# Crystals of three elements: density and shear modulus

Here are the calculated density and shear modulus of 10 crystals of three elements. Method: PET-MAD-S 1.6, run in UPET 0.3.1.

| crystal | structure | density (g/cm³) | shear modulus (GPa) |
|---|---|---|---|
| IrWGe2 | Heusler | 14.9 | 57.79 |
| InAg2Sb | P-6m2 | 8.1 | 8.71 |
| Nb5CN4 | R-3m | 8.0 | 89.26 |
| ScIn5N6 | P3m1 | 6.3 | 53.04 |
| Cd5TeS4 | R-3m | 6.3 | 30.18 |
| Ti3Mo3Si4 | Amm2 | 6.2 | 116.68 |
| W2MoO9 | P-3m1 | 6.2 | 115.91 |
| Sn4TeSe3 | Pm-3m | 6.1 | 23.86 |
| Si3Ge5C2 | Cm | 4.6 | 69.97 |
| Ca3SbCl3 | Pm-3m | 2.8 | 23.50 |

There is no clear trend between shear modulus and density among these crystals. In shear modulus, InAg2Sb sits at the bottom with 8.71 GPa. Ti3Mo3Si4 sits at the top with 116.68 GPa.